**Table of maximum zone-centre phonon frequency without LO shift, minimum optical phonon frequency, mean nearest-neighbour distance and density for crystals that contain phosphorus**

We calculated the maximum zone-centre phonon frequency without LO shift, minimum optical phonon frequency, mean nearest-neighbour distance and density of 9 crystals that contain phosphorus with AM05, using VASP, and list them in the following table.

```
crystal,structure,"max. phonon at Γ, no LO shift (cm⁻¹)",min. optical phonon at Γ (cm⁻¹),mean nearest-neighbour distance (Å),density (g/cm³)
Al2PN,P3m1,642.30,144,2.025,2.75
Ga3CuP2S2,P-4m2,381.70,70,2.315,4.29
Ga3CuP2Se2,P-4m2,362.39,56,2.366,4.90
Al4SbP3,P-43m,402.58,98,2.426,2.97
Ga3CuP2Te2,P-4m2,338.51,51,2.438,5.24
Al2SbP,R3m,412.46,72,2.452,3.47
InP,wurtzite,324.45,54,2.547,4.75
In3Sb2P,Imm2,297.33,38,2.650,5.43
In4Sb3P,P-43m,270.11,45,2.690,5.48
```

In4Sb3P has the highest density (5.48 g/cm³) and Al2PN the lowest density (2.75 g/cm³). The density is usually lower where the minimum optical phonon frequency is higher. Ga3CuP2Se2 runs against this trend: its minimum optical phonon frequency is higher than that of InP (56 cm⁻¹ against 54 cm⁻¹), yet its density is higher (4.90 g/cm³ against 4.75 g/cm³). Along Ga3CuP2S2 4.29 g/cm³, Ga3CuP2Se2 4.90 g/cm³, Ga3CuP2Te2 5.24 g/cm³, where one element moves down its group, each step brings a rise in density. The 3 crystals that contain aluminium have a mean density of 3.06 g/cm³, the others one of 5.02 g/cm³.